**Computed values: elastic constant C44, elastic constant C11, formation energy and elastic constant C13 of crystals that contain nitrogen**

This table holds calculated elastic constant C44, elastic constant C11, formation energy and elastic constant C13 for 10 crystals that contain nitrogen. The method was PBE, run in VASP.

| crystal | structure | C44 (GPa) | C11 (GPa) | formation energy (eV/atom) | C13 (GPa) |
|---|---|---|---|---|---|
| VN | WC type | 267 | 620 | -1.1854 | 126.99 |
| MoN | WC type | 117 | 604 | -0.3325 | 216.91 |
| Nb2CN | P4/mmm | 140 | 526 | -0.8205 | 137.42 |
| Ta2NbN3 | P-62c | 181 | 516 | -1.1616 | 150.12 |
| TiWN | P31m | 152 | 483 | -0.8517 | 180.03 |
| ScInN2 | P4/mmm | 126 | 354 | -0.7333 | 120.12 |
| B4P3N | R3m | 146 | 333 | -0.2731 | 52.41 |
| GaInN2 | P-4m2 | 101 | 260 | -0.1325 | 114.37 |
| Al4P3N | R3m | 42 | 146 | -0.5814 | 51.29 |
| Li2PbAsN | P4/mmm | 19 | 107 | -0.0382 | 28.28 |

Here formation energy and elastic constant C44 mostly move in opposite directions. A higher formation energy usually comes with a lower elastic constant C44. B4P3N and ScInN2 break the pattern. With -0.2731 eV/atom against -0.7333 eV/atom, B4P3N has the higher formation energy. Its elastic constant C44 of 146 GPa is higher than the 126 GPa of ScInN2. Of all the crystals here, Li2PbAsN has the highest formation energy: -0.0382 eV/atom. At the other end sits VN, with -1.1854 eV/atom.